# Refractive indices at 589 nm with excitons of crystals that contain magnesium

This memo covers 15 crystals that contain magnesium. Their refractive indices at 589 nm with excitons come from HSE06+BSE calculations run in VASP 6.6.1 and are given in the table that follows. Before these calculations, all structures had been relaxed with r2SCAN. Do not count the mean atomic mass among the computed results. It is fixed by the formula.

| crystal | structure | refractive index at 589 nm, with excitons | mean atomic mass (u) |
|---|---|---|---|
| Mg2Al3GaO8 | R-3m | 1.8 | 23 |
| MgSiO3 | R3c | 1.9 | 20 |
| Mg4ZnO5 | I4/mmm | 1.9 | 24 |
| Mg2GaIn3O8 | R-3m | 2.0 | 42 |
| MgIn2O4 | spinel | 2.0 | 45 |
| Mg4SeO3 | Pm-3m | 2.1 | 28 |
| MgC2 | rutile | 2.1 | 16 |
| Mg2AsN3 | Cmc2_1 | 2.2 | 28 |
| MgCdO2 | Pmmn | 2.2 | 42 |
| Mg2SiGeN4 | I-4 | 2.2 | 26 |
| MgTi2PbO6 | Pmm2 | 2.3 | 42 |
| MgSe | zinc blende | 2.4 | 52 |
| MgZn2S3 | Cmc2_1 | 2.4 | 42 |
| MgSe | NiAs type | 2.8 | 52 |
| MgTe | rock salt | 3.5 | 76 |

The refractive index at 589 nm with excitons spans a range from 1.8 for Mg2Al3GaO8 up to 3.5 for MgTe. The table shows a positive tendency between mean atomic mass and refractive index at 589 nm with excitons. A higher mean atomic mass mostly comes with a higher refractive index at 589 nm with excitons. When Mg2GaIn3O8 and Mg2SiGeN4 are compared, the tendency is reversed: Mg2GaIn3O8 has the higher mean atomic mass, 42 u against 26 u, yet its refractive index at 589 nm with excitons is lower, 2.0 against 2.2. Splitting the table by whether the crystals contain oxygen gives a mean refractive index at 589 nm with excitons of 2.0 for those 8 crystals and 2.5 for the rest.